## Computed formation energy, density, effective hole mass and volume per atom in crystals of three elements

Each of the 15 crystals of three elements below was calculated with SCAN in GPAW, and the table gives the resulting formation energy, density, effective hole mass and volume per atom.

| crystal | formation energy (eV/atom) | density (g/cm³) | hole mass (mₑ) | volume per atom (Å³) |
|---|---|---|---|---|
| Al3As2P (I-4m2) | -0.6505 | 3.3 | 0.294 | 22.017 |
| KPbCl3 (cubic perovskite) | -1.6067 | 3.3 | 0.191 | 35.418 |
| Y2Se2S (P-6m2) | -1.9910 | 4.1 | 0.321 | 29.615 |
| CsPbCl3 (cubic perovskite) | -1.7378 | 4.1 | 0.197 | 35.905 |
| CsPbBr3 (cubic perovskite) | -1.5456 | 4.6 | 0.162 | 41.454 |
| Mg2CdAs2 (P-3m1) | -0.4570 | 4.7 | 0.374 | 21.899 |
| CsPbI3 (cubic perovskite) | -1.2599 | 4.7 | 0.135 | 50.451 |
| AlCuSe2 (I-42d) | -0.7216 | 4.8 | 0.471 | 21.519 |
| AlGa4As5 (I-4) | -0.4254 | 5.0 | 0.137 | 22.819 |
| Zn3TeSe2 (I-4m2) | -0.6646 | 5.5 | 0.251 | 24.233 |
| Zn2TeSe (P3m1) | -0.6006 | 5.6 | 0.259 | 25.207 |
| VFeP (half-Heusler) | -0.7088 | 6.1 | 0.964 | 12.431 |
| AlAuSe2 (I-42d) | -0.5419 | 6.6 | 0.212 | 23.941 |
| TiNiGe (half-Heusler) | -0.8326 | 6.8 | 0.793 | 14.578 |
| ZrPtGe (half-Heusler) | -1.3378 | 10.4 | 0.375 | 19.067 |

The effective hole mass ranges from 0.135 mₑ for CsPbI3 up to 0.964 mₑ for VFeP. In most cases a crystal whose volume per atom is larger than another's has an effective hole mass that is smaller.

One case against the tendency: Y2Se2S has a volume per atom of 29.615 Å³ and AlGa4As5 one of 22.819 Å³, but the effective hole mass of Y2Se2S (0.321 mₑ) is larger than that of AlGa4As5 (0.137 mₑ). Replacing one element by the next heavier one of its group lowers the effective hole mass each time: CsPbCl3 0.197 mₑ, CsPbBr3 0.162 mₑ, CsPbI3 0.135 mₑ.